### Table of bulk modulus and shear modulus for crystals with the fcc structure

This table gives calculated bulk modulus and shear modulus for 7 crystals with the fcc structure. The calculations used LDA and were run in Quantum ESPRESSO.

```
crystal  bulk modulus (GPa)  shear modulus (GPa)
Pb                     52.2                   13
Ag                    140.8                   39
Cu                    193.7                   66
Rh                    319.1                  184
Fe                    342.1                  203
Ru                    362.2                  215
Ir                    406.1                  250
```

The highest bulk modulus belongs to Ir (406.1 GPa), the lowest to Pb (52.2 GPa). Each crystal holds the same rank in bulk modulus as in shear modulus.